For 12 crystals of two elements, we calculated shear modulus and volume per atom with r2SCAN in GPAW 26.7.0. The results are in the table.

| crystal | shear modulus (GPa) | volume per atom (Å³) |
|---|---|---|
| HgS (P3_221) | 12 | 24.925 |
| BeSe (NiAs type) | 21 | 14.852 |
| HgSe (P3_221) | 12 | 27.311 |
| HfC (NiAs type) | 145 | 13.252 |
| Cu2Se (Pn-3m) | 1 | 23.104 |
| MnB2 (P6/mmm) | 112 | 7.939 |
| TiZn (CsCl type) | 55 | 15.234 |
| Li2Pt (P6/mmm) | 31 | 13.530 |
| LiPd7 (Fm-3m) | 48 | 14.706 |
| LuZn (CsCl type) | 46 | 20.664 |
| RuAs2 (Pnnm) | 119 | 16.878 |
| MgO (zinc blende) | 50 | 11.934 |

- A larger volume per atom tends to go with a lower shear modulus.
- Not all crystals follow this. RuAs2 has a larger volume per atom than Li2Pt, 16.878 Å³ against 13.530 Å³. Its shear modulus, 119 GPa, is still higher than the 31 GPa of Li2Pt.
- This also happens for HfC and MnB2. HfC has the larger volume per atom, 13.252 Å³ compared with 7.939 Å³. Still, the shear modulus of HfC is higher, 145 GPa compared with 112 GPa.
- The highest shear modulus is found for HfC (145 GPa), the lowest shear modulus for Cu2Se (1 GPa).